### Table of maximum atomic spin moments: crystals that contain niobium

The maximum atomic spin moments of 12 crystals that contain niobium were computed in the unnamed code at the HSE06 level and are listed here. The crystal structures were relaxed beforehand with PBE. The mean atomic mass column is derived from each formula rather than computed.

\begin{tabular}{lrr}
\hline
crystal & max. spin moment of an atom (μB) & mean atomic mass (u) \\
\hline
ZrNbVN3 (I4mm) & 1.729 & 46.18 \\
NbMoO5 (Amm2) & 0.388 & 38.41 \\
Nb4CrN5 (C2/m) & 2.412 & 49.37 \\
NbCrO4 (Cmmm) & 2.467 & 34.82 \\
CaNbFePbO6 (F-43m) & 4.070 & 49.20 \\
ZrNbCrN3 (I4mm) & 2.724 & 46.36 \\
TiNbV2O8 (C2/m) & 1.208 & 30.89 \\
ZrNbCrN3 (P3m1) & 2.379 & 46.36 \\
Nb4CrCN4 (R3m) & 2.422 & 49.17 \\
Ba2NbRuO6 (Fm-3m) & 0.669 & 56.46 \\
Ti2Nb3CrN6 (Cm) & 2.643 & 42.54 \\
BaCaNbFeO6 (F-43m) & 4.080 & 42.22 \\
\hline
\end{tabular}

Of all entries, BaCaNbFeO6 reaches the largest maximum atomic spin moment (4.080 μB) and NbMoO5 the smallest (0.388 μB). Across the table, the maximum atomic spin moment says little about the mean atomic mass. With almost equal maximum atomic spin moments of 2.467 μB and 2.422 μB, the crystals NbCrO4 and Nb4CrCN4 still differ in mean atomic mass, at 34.82 u and 49.17 u.